A survey of mean nearest-neighbour distance and density in crystals of space group Imm2 that contain nitrogen

Here we compare 10 crystals of space group Imm2 that contain nitrogen in terms of their mean nearest-neighbour distance and density. The values were computed with PET-OMat-S, using UPET. The mean atomic mass is included for reference. It comes from the formula, not from the calculations.

<table>
<tr><th>crystal</th><th>mean nearest-neighbour distance (Å)</th><th>density (g/cm³)</th><th>mean atomic mass (u)</th></tr>
<tr><td>ZrHfTiN3</td><td>2.2111</td><td>8.86</td><td>60</td></tr>
<tr><td>LuYGaN3</td><td>2.2654</td><td>8.10</td><td>63</td></tr>
<tr><td>Sc2Al2GaN5</td><td>1.9577</td><td>3.80</td><td>28</td></tr>
<tr><td>ZrTi2Nb2N5</td><td>2.1611</td><td>6.86</td><td>44</td></tr>
<tr><td>ZrWN2</td><td>2.2090</td><td>11.22</td><td>76</td></tr>
<tr><td>Nb3VN4</td><td>2.1740</td><td>7.60</td><td>48</td></tr>
<tr><td>TaMoN2</td><td>2.2062</td><td>11.99</td><td>76</td></tr>
<tr><td>GaInBN3</td><td>1.8501</td><td>6.12</td><td>40</td></tr>
<tr><td>ZrVN2</td><td>2.1574</td><td>6.67</td><td>43</td></tr>
<tr><td>Ga3P2N</td><td>2.1237</td><td>4.53</td><td>48</td></tr>
</table>

Of the crystals in the table, TaMoN2 has the highest density, at 11.99 g/cm³, and Sc2Al2GaN5 the lowest, at 3.80 g/cm³. As a rule, crystals with a higher density also tend to have a higher mean atomic mass, though the tendency is not strict. Compare ZrVN2 with Ga3P2N. Although ZrVN2 has the higher density (6.67 g/cm³ versus 4.53 g/cm³), its mean atomic mass of 43 u is lower than that of Ga3P2N, which is 48 u. One might expect the crystal with heavier atoms to be the denser one. For Ga3P2N and ZrVN2 this is not so, because the volume per atom of Ga3P2N, 17.411 Å³, is enough above that of ZrVN2, 10.595 Å³, to make Ga3P2N the less dense.